The table below lists the mean nearest-neighbour distance and density of 15 crystals that contain tellurium, calculated with PBEsol in VASP.

| crystal | mean nearest-neighbour distance (Å) | density (g/cm³) |
|---|---|---|
| Hg5TeSe2S2 (Imm2) | 2.629 | 7.849 |
| Be3Cd4Te6Se (Cm) | 2.512 | 5.678 |
| HgPbTeS (P3m1) | 2.715 | 7.177 |
| SbTe2I (Pmma) | 2.888 | 5.998 |
| Hg4Te3S (P-43m) | 2.680 | 7.847 |
| Mg4TeSeS2 (Cm) | 2.508 | 2.960 |
| Mg3Ag2P2Te (P4/mmm) | 2.779 | 5.085 |
| Mg5HgTe3Se2S (Cm) | 2.596 | 4.248 |
| Zn3BeTe4 (R3m) | 2.551 | 5.607 |
| V2GeTe4 (I-4m2) | 2.724 | 6.516 |
| NaLiCu2Te2 (P-3m1) | 2.730 | 5.591 |
| W2TeO9 (Cmmm) | 1.903 | 5.948 |
| Sb4TeSe (P-3m1) | 2.933 | 6.686 |
| Zn5CdTe3Se3 (P3m1) | 2.521 | 5.620 |
| CoCuTe4 (P2_1/c) | 2.558 | 8.169 |

- At 8.169 g/cm³, the density of CoCuTe4 is the highest in the set. At the other end, Mg4TeSeS2 has a density of 2.960 g/cm³.
- The density does not appear to follow the mean nearest-neighbour distance in any consistent way here.
- A near-identical mean nearest-neighbour distance, 2.521 Å for Zn5CdTe3Se3 and 2.558 Å for CoCuTe4, does not bring a similar density. The values are 5.620 g/cm³ and 8.169 g/cm³.
- The mean density is 4.098 g/cm³ among the 3 crystals that contain magnesium and 6.557 g/cm³ among the rest.

Some of the crystals considered here exist only on paper, and the calculations do not show which of them can be made.